For 14 crystals that contain zinc we calculated the bulk modulus and elastic constant C13 with SevenNet-0, using SevenNet. The results are collected in the table below.

| crystal | structure | bulk modulus (GPa) | C13 (GPa) |
|---|---|---|---|
| La6ZnInC2 | P4/mmm | 51.0 | 31.42 |
| Zn2Cd2SeS3 | R3m | 57.5 | 38.68 |
| Zn6Hg2SeS7 | P3m1 | 61.0 | 38.77 |
| MgZn5Cd2S8 | P3m1 | 61.6 | 40.31 |
| ZnCu2PbS4 | I-42m | 62.3 | 55.02 |
| ZnCdO2 | P3m1 | 106.6 | 85.87 |
| Zn3HgO4 | P3m1 | 114.3 | 90.19 |
| Zn4CdO5 | I-4m2 | 122.2 | 112.64 |
| ZnO | wurtzite | 134.0 | 98.31 |
| Zn2Ga2CdO6 | R3m | 143.7 | 102.06 |
| YZnGaO4 | R3m | 147.8 | 120.91 |
| ZrZnO3 | R-3 | 152.2 | 100.57 |
| Mg2ZnCdO4 | R-3m | 153.7 | 100.01 |
| MgZnSiGeO6 | R3 | 167.8 | 77.26 |

Sorting by bulk modulus and by elastic constant C13 gives broadly similar orders, since crystals with a higher bulk modulus tend to have a higher elastic constant C13. MgZnSiGeO6 and Zn4CdO5 go against this tendency. The bulk modulus of MgZnSiGeO6 (167.8 GPa) is higher than that of Zn4CdO5 (122.2 GPa), yet its elastic constant C13 (77.26 GPa) is lower than the elastic constant C13 of Zn4CdO5 (112.64 GPa).

Group the rows into the 9 crystals that contain oxygen and the rest. The first group has a mean bulk modulus of 138.0 GPa, the second a mean of 58.7 GPa. The highest bulk modulus in the table belongs to MgZnSiGeO6, and the lowest bulk modulus belongs to La6ZnInC2.